**Summary of maximum atomic spin moment and degree of spin polarisation near the Fermi level in crystals of three elements**

The table lists maximum atomic spin moment and degree of spin polarisation near the Fermi level for 8 crystals of three elements, calculated with LDA (VWN) in FLEUR. Prior to these runs, each structure was relaxed with PBE.

\begin{tabular}{lrrr}
\hline
crystal & structure & max. spin moment of an atom (μB) & degree of spin polarisation (\%) \\
\hline
DyPtBi & half-Heusler & 4.7 & 94 \\
MnGaNi2 & Heusler & 3.3 & 32 \\
GdScSb4 & Amm2 & 6.9 & 24 \\
Mn2AlB2 & Cmmm & 0.2 & 10 \\
YFe2B2 & I4/mmm & 0.5 & 41 \\
TaRuO4 & Cmmm & 0.5 & 40 \\
Mn3GeC & Pm-3m & 0.9 & 37 \\
YHf2V & Pmm2 & 1.3 & 18 \\
\hline
\end{tabular}

Of all entries, DyPtBi has the highest degree of spin polarisation near the Fermi level, at 94 %, and Mn2AlB2 the lowest, at 10 %. Here the degree of spin polarisation near the Fermi level and the maximum atomic spin moment are not clearly related.